**Crystals of four elements: minimum direct gaps**

For this report I calculated the minimum direct gaps of 8 crystals of four elements, using SCAN in GPAW, and the results are gathered in the table below. Before these calculations, the structures were relaxed using a different method, PBE. The mean atomic mass in the table is not a calculated result, as it follows directly from the chemical formula.

```json
[
  {"crystal": "KAg2PS4 (I-42m)", "minimum direct gap (eV)": 2.266, "mean atomic mass (u)": 52},
  {"crystal": "Al3Ga3AsP5 (P1)", "minimum direct gap (eV)": 1.942, "mean atomic mass (u)": 43},
  {"crystal": "Sc2GeTe3Se (Imm2)", "minimum direct gap (eV)": 0.683, "mean atomic mass (u)": 89},
  {"crystal": "CsRbICl (R3m)", "minimum direct gap (eV)": 4.290, "mean atomic mass (u)": 95},
  {"crystal": "CaMgAsBr (Pmm2)", "minimum direct gap (eV)": 1.676, "mean atomic mass (u)": 55},
  {"crystal": "CsLiICl (R3m)", "minimum direct gap (eV)": 4.136, "mean atomic mass (u)": 76},
  {"crystal": "Cs2SnPbI6 (P4/mmm)", "minimum direct gap (eV)": 0.966, "mean atomic mass (u)": 135},
  {"crystal": "Zn2CdHgS4 (P3m1)", "minimum direct gap (eV)": 0.962, "mean atomic mass (u)": 72}
]
```

CsRbICl comes out with the largest minimum direct gap in the table, 4.290 eV, whilst Sc2GeTe3Se has the smallest minimum direct gap, 0.683 eV. For these crystals, the minimum direct gap and the mean atomic mass seem to vary independently of each other.

With nearly equal minimum direct gap, 0.966 eV for Cs2SnPbI6 and 0.962 eV for Zn2CdHgS4, the two crystals still have a clearly different mean atomic mass, 135 u and 72 u. The mean minimum direct gap is 3.131 eV for the 3 crystals that contain iodine and 1.506 eV for all the others.